Mean nearest-neighbour distance, formation energy and band gap of crystals that contain yttrium

The following table contains calculated values of mean nearest-neighbour distance, formation energy and band gap for 11 crystals that contain yttrium. The calculations were carried out in VASP 6.6.1 with PBE. The mean atomic mass in the table is not a result of the calculations. It follows directly from the formula.

| crystal | structure | mean atomic mass (u) | mean nearest-neighbour distance (Å) | formation energy (eV/atom) | band gap (eV) |
|---|---|---|---|---|---|
| YNb | Cm | 91 | 2.904 | 0.296 | 0.000 |
| YZnPb | Imma | 120 | 2.993 | −0.245 | 0.000 |
| YSc4AlInN7 | Imm2 | 36 | 2.224 | −1.350 | 0.691 |
| YScSb4 | Amm2 | 103 | 3.125 | −0.588 | 0.000 |
| YGaN2 | P4/mmm | 47 | 2.331 | −0.641 | 0.000 |
| YZr2Al3Ni3 | Imm2 | 59 | 2.601 | −0.630 | 0.000 |
| YSc3InN5 | R3m | 41 | 2.298 | −1.391 | 0.524 |
| Y2Pb2O7 | Fd-3m | 64 | 2.292 | −1.829 | 0.000 |
| Y2Sc4AlN7 | C2/m | 34 | 2.232 | −1.640 | 0.215 |
| YGaIn2N4 | I4/mmm | 56 | 2.183 | −0.234 | 0.000 |
| YGa2InN4 | Pmm2 | 50 | 2.185 | −0.272 | 0.000 |

The largest mean nearest-neighbour distance in the table is found for YScSb4 (3.125 Å), and the smallest mean nearest-neighbour distance for YGaIn2N4 (2.183 Å). As a rule, crystals with a higher mean atomic mass are seen to have a larger mean nearest-neighbour distance as well, although there are exceptions. Not all crystals follow the trend, as YGaIn2N4 and YSc3InN5 show. The mean atomic mass is higher for YGaIn2N4 (56 u versus 41 u), but the mean nearest-neighbour distance of YGaIn2N4, 2.183 Å, is smaller than that of YSc3InN5, 2.298 Å.